Density and volume per atom of crystals of space group C2/c

Table entries give the density and volume per atom for 17 crystals of space group C2/c. These values come from MACE-MPA-0+D3(BJ) calculations carried out in MACE 0.3.16. Unlike the other columns, the mean atomic mass comes from the formula alone.

```
crystal    density (g/cm³)  volume per atom (Å³)  mean atomic mass (u)
MgSiO3                 3.1                10.882                  20.1
SnSiO4                 3.2                18.032                  35.1
CaMgSi2O6              3.2                11.092                  21.7
NaNbO3                 3.9                14.024                  32.8
Li2TeO3                4.0                13.197                  31.6
Li2ZrO3                4.2                10.081                  25.5
Zr3HfS8                4.9                20.115                  59.1
BaSe2                  5.0                32.663                  98.4
YNbO4                  5.4                12.592                  41.0
SnO2                   5.5                15.118                  50.2
La2SeO6                5.8                14.337                  50.3
LaNbO4                 5.8                14.025                  49.3
Zr3HfSe8               6.5                23.093                  90.3
Y2InN3                 6.7                13.839                  55.8
Zr3HfO8                7.0                11.426                  48.3
Bi2Se3                 7.8                27.834                 131.0
Ta2O5                  8.7                12.083                  63.1
```

- The volume per atom ranges from 10.081 Å³ for Li2ZrO3 to 32.663 Å³ for BaSe2.
- Crystals with a larger volume per atom tend to have a higher mean atomic mass as well.
- The tendency does not hold for SnSiO4 and Ta2O5. Of the two, SnSiO4 has the larger volume per atom, at 18.032 Å³ compared with 12.083 Å³. Its mean atomic mass, however, is lower: 35.1 u compared with 63.1 u.
- The 4 crystals that contain selenium have a mean volume per atom of 24.482 Å³. For the others, the mean is 13.577 Å³.
- The volume per atom increases at every step of the series Zr3HfO8 11.426 Å³, Zr3HfS8 20.115 Å³, Zr3HfSe8 23.093 Å³.